You'll find 11 films with (100) faces listed below together with their electron affinity, minimum direct gap and mean nearest-neighbour distance, each calculated with PBE using GPAW.

```
crystal         crystal structure    film  electron affinity (eV)  minimum direct gap (eV)  mean nearest-neighbour distance (Å)
ZrGeO4(100)                  Cmmm   6.6 Å                    6.23                     1.64                                 1.90
SnO2(100)                  rutile   4.8 Å                    6.22                     1.91                                 2.03
Sr2HfSnO6(100)               I4/m   5.8 Å                    2.50                     2.96                                 2.10
GeSe2(100)                   Fdd2  12.8 Å                    4.25                     1.17                                 2.37
Al3AsP2(100)                I-4m2   9.9 Å                    4.62                     1.15                                 2.38
Al2Ga3As5(100)               Imm2   8.1 Å                    3.98                     1.16                                 2.47
AlIn2As3(100)               I-4m2   4.3 Å                    3.62                     1.55                                 2.53
GaInAs2(100)                   C2  21.1 Å                    4.47                     0.39                                 2.54
ZnCd4Te5(100)                Imm2   6.9 Å                    3.79                     1.50                                 2.74
Cs2CdCl4(100)              I4/mmm   5.4 Å                    2.59                     3.85                                 2.83
KNaSe(100)                   Pnma   8.1 Å                    1.78                     1.70                                 2.98
```

- KNaSe(100) has the largest mean nearest-neighbour distance in the table, at 2.98 Å, and ZrGeO4(100) the smallest, at 1.90 Å.
- In most cases a larger mean nearest-neighbour distance goes with a smaller electron affinity, although there are exceptions.
- Take GaInAs2(100) and Sr2HfSnO6(100), which do not fit: the mean nearest-neighbour distance of GaInAs2(100) is larger (2.54 Å, against 2.10 Å for Sr2HfSnO6(100)), whilst its electron affinity is larger (4.47 eV, against 2.50 eV).